This entry covers 6 crystals of space group Cmm2 that contain oxygen. Their density, lattice parameter a and net spin moment per atom come from PBE calculations run in the unnamed plane-wave code. The mean atomic mass needs no calculation, since the formula alone fixes it.

```
crystal,mean atomic mass (u),density (g/cm³),a (Å),net moment per atom (μB)
TaIr2RuO8,66,9.8,6.50,0.1
NbIr2RuO8,59,8.7,6.51,0.0
VIr2RuO8,55,8.7,6.40,0.1
HfTi2MoO8,42,6.0,6.65,0.2
HfTi2NbO8,41,5.9,6.69,0.1
HfTi2VO8,38,5.7,6.57,0.1
```

A higher density tends to come with a smaller lattice parameter a in this table. TaIr2RuO8 and VIr2RuO8 go against this: TaIr2RuO8 has a density of 9.8 g/cm³ and VIr2RuO8 one of 8.7 g/cm³, but the lattice parameter a is 6.50 Å for TaIr2RuO8 and 6.40 Å for VIr2RuO8, so that of TaIr2RuO8 is larger. The lattice parameter a ranges from 6.40 Å for VIr2RuO8 up to 6.69 Å for HfTi2NbO8. Averaged over the 3 crystals that contain titanium, the lattice parameter a is 6.64 Å. For the rest it is 6.47 Å. In the series VIr2RuO8 6.40 Å, NbIr2RuO8 6.51 Å, TaIr2RuO8 6.50 Å, only one element changes, moving down its group, but the lattice parameter a follows no single direction.